Table of effective electron mass and band gap for crystals that contain oxygen

For this part of the report, 14 crystals that contain oxygen were calculated with r2SCAN+D3(BJ) in VASP, and their effective electron mass and band gap are given in the table. The crystal structures used here had been relaxed beforehand with PBE+D3(BJ).

\begin{tabular}{lrr}
\hline
crystal & electron mass (mₑ) & band gap (eV) \\
\hline
Ge2CO2 (I-4m2) & 0.3 & 1.854 \\
Mg3ZnO4 (P4mm) & 0.3 & 0.476 \\
Sr3Ga2Cl2O5 (I4/mmm) & 0.3 & 2.396 \\
ZnSnO2 (P4/nmm) & 0.4 & 1.502 \\
MgCdH4O4 (C2/m) & 0.4 & 2.997 \\
MgZnH4O4 (P2/m) & 0.4 & 3.725 \\
MgSn3O4 (P4mm) & 0.4 & 1.121 \\
ZnPb3O4 (P4mm) & 0.5 & 1.843 \\
ZnSn3O4 (Pmm2) & 0.5 & 0.703 \\
Mg3Ga2Cl2O5 (I4/mmm) & 0.5 & 2.374 \\
ZnSn3O4 (P4mm) & 0.5 & 1.160 \\
CdSn3O4 (P4mm) & 0.9 & 0.412 \\
As5P3O12 (P1) & 1.1 & 3.337 \\
Bi3As5O12 (P1) & 1.2 & 3.006 \\
\hline
\end{tabular}

I looked for a link between effective electron mass and band gap but found none that was clear in these data.